A table of work function and density of states near the Fermi level for films with (11-20) faces

The table below lists 16 films with (11-20) faces with their work function and density of states near the Fermi level, all of them calculated with PBE in PySCF. The geometries used here come from an earlier relaxation with PBEsol.

```
crystal           crystal structure                     film  work function (eV)  DOS within 0.2 eV of the Fermi level (states/eV per atom)
Al5Cu7Sn2(11-20)                  –  10 Å, Sn at the surface               4.224                                                      0.225
AlAs(11-20)                       –   9 Å, As at the surface               5.186                                                      0.249
Al5Sb2As3(11-20)                  –   9 Å, Sb at the surface               4.933                                                      0.268
AlCu(11-20)                       –  10 Å, Al at the surface               4.026                                                      0.287
SnGeSiC(11-20)                 P3m1                    5.6 Å               5.010                                                      0.344
CdSnAsP(11-20)                  R3m                    6.4 Å               5.090                                                      0.349
Al6Ag(11-20)                    R-3                    3.8 Å               4.500                                                      0.361
TaGe2Sb(11-20)                  R3m                    7.3 Å               4.525                                                      0.426
MoC(11-20)                        –    7 Å, C at the surface               4.261                                                      0.446
WN(11-20)                   WC type                    8.5 Å               4.513                                                      0.521
CuSn(11-20)               NiAs type                    4.1 Å               4.588                                                      0.529
Mo5P2C3(11-20)                    –    7 Å, P at the surface               4.637                                                      0.551
Mo5Si2C3(11-20)                   –   7 Å, Si at the surface               4.946                                                      0.588
Mo5Ge2C3(11-20)                   –   7 Å, Ge at the surface               4.684                                                      0.600
MoP(11-20)                  WC type                    8.0 Å               4.642                                                      0.923
RuMo(11-20)                 WC type                    8.2 Å               4.254                                                      1.012
```

As far as this table goes, the density of states near the Fermi level and the work function have no clear connection. RuMo(11-20) comes out with the highest density of states near the Fermi level in the table, 1.012 states/eV per atom, while Al5Cu7Sn2(11-20) has the lowest, 0.225 states/eV per atom. The 6 crystals that contain molybdenum have a mean density of states near the Fermi level of 0.687 states/eV per atom, while the others average 0.356 states/eV per atom.